# Minimum direct gap, electron affinity and ionisation energy across films with (10-10) faces

The table below lists 8 films with (10-10) faces with their minimum direct gap, electron affinity and ionisation energy, all of them calculated with PBE0@PBE in GPAW. The starting point is a set of structures relaxed with r2SCAN, a different method from the one behind these results.

| crystal | crystal structure | film | minimum direct gap (eV) | electron affinity (eV) | ionisation energy (eV) |
|---|---|---|---|---|---|
| ZrSiC2(10-10) | P6_3mc | 8.5 Å | 1.413 | 2.388 | 3.7 |
| CsCdBr3(10-10) | P6_3/mmc | 19.8 Å | 4.879 | 2.085 | 7.0 |
| CdTe(10-10) | wurtzite | 15.8 Å | 2.464 | 3.630 | 6.1 |
| AlN(10-10) | P6_3/mmc | 11.4 Å | 3.768 | 2.069 | 5.8 |
| Mg3Zn2CdTe6(10-10) | P31m | 20.1 Å | 3.150 | 3.188 | 6.3 |
| CsCaBr3(10-10) | P6_3/mmc | 20.0 Å | 6.510 | 0.823 | 7.3 |
| SiC(10-10) | P6_3mc | 5.3 Å, H-capped | 4.896 | 1.197 | 6.1 |
| Mg4PBr5(10-10) | P-62m | 13.6 Å | 4.127 | 2.669 | 6.6 |

If you sort by minimum direct gap, the electron affinities tend to drop as you go, so a larger minimum direct gap mostly goes with a smaller electron affinity. Compare Mg3Zn2CdTe6(10-10) with ZrSiC2(10-10). The minimum direct gap is larger for Mg3Zn2CdTe6(10-10) (3.150 eV against 1.413 eV), but the electron affinity of Mg3Zn2CdTe6(10-10) is larger (3.188 eV against 2.388 eV). If you split the table, the 3 crystals that contain cadmium come to a mean electron affinity of 2.968 eV, and the rest to 1.829 eV.